**The volume per atom, lattice parameter b and formation energy of crystals of space group Pmmn that contain fluorine**

Calculations with PBE+U in VASP provided the volume per atom, lattice parameter b and formation energy of 13 crystals of space group Pmmn that contain fluorine, which are listed in the table below.

```
crystal   volume per atom (Å³)  b (Å)  formation energy (eV/atom)
VAuF4                     18.3   8.94                       -2.34
RbKFe2F8                  15.6   7.77                       -2.85
RbKCr2F8                  15.4   7.62                       -3.10
KVF4                      15.5   7.77                       -3.22
RbKV2F8                   15.8   7.81                       -3.23
K2VF7                     16.5   5.77                       -2.98
Rb2VF7                    18.4   5.98                       -2.97
RbKCo2F8                  15.3   7.76                       -2.57
RbNiF4                    15.2   7.66                       -2.35
RbFeF4                    16.2   7.81                       -2.85
CsRbVF7                   19.6   6.11                       -2.98
CsVF4                     17.7   7.96                       -3.23
EuAlClF4                  15.7   5.91                       -3.68
```

The lattice parameter b and the formation energy show no clear relation in this table. The formation energy of RbKV2F8 is -3.23 eV/atom and that of RbKCo2F8 is -2.57 eV/atom, a clear difference, even though their lattice parameter b is nearly equal at 7.81 Å and 7.76 Å. With 8.94 Å, the lattice parameter b of VAuF4 is the largest in the table. That of K2VF7, 5.77 Å, is the smallest.